The table below lists the effective hole mass and volume per atom of 11 crystals of four elements, as they were calculated with r2SCAN in VASP 6.6.1. The mean atomic mass was derived from the formula of each crystal rather than from the calculations.

| crystal | hole mass (mₑ) | mean atomic mass (u) | volume per atom (Å³) |
|---|---|---|---|
| TiNbSbO6 (P-1) | 1.089 | 39.8 | 12.30 |
| YSc2InN4 (P2/m) | 0.437 | 43.7 | 12.58 |
| Ca3HfTiO7 (I4mm) | 1.355 | 38.2 | 12.99 |
| Y2GaTlO6 (R3) | 2.019 | 54.8 | 13.15 |
| Ba2TiPbO6 (P4/mmm) | 1.325 | 62.6 | 14.22 |
| AlGaAsP (Cm) | 0.254 | 50.7 | 21.55 |
| Ag6SbPSe6 (R3) | 0.569 | 91.0 | 24.42 |
| Ga2In3As3P2 (R3m) | 0.123 | 77.1 | 25.09 |
| In5PS4Cl2 (Amm2) | 0.471 | 67.0 | 28.34 |
| LiTl2SbI6 (Fm-3m) | 1.147 | 129.9 | 40.64 |
| Cs3RbPb4Br12 (Im-3m) | 0.175 | 113.6 | 41.75 |

The volume per atom ranged from 12.30 Å³ for TiNbSbO6 to 41.75 Å³ for Cs3RbPb4Br12. The mean atomic mass and the volume per atom went largely together: a higher mean atomic mass usually came with a larger volume per atom. One exception was Ag6SbPSe6: its mean atomic mass was higher than that of In5PS4Cl2 (91.0 u against 67.0 u), yet its volume per atom, 24.42 Å³, was smaller than the 28.34 Å³ of In5PS4Cl2. The mean volume per atom was 13.17 Å³ for the 4 crystals that contain oxygen and 27.77 Å³ for the others.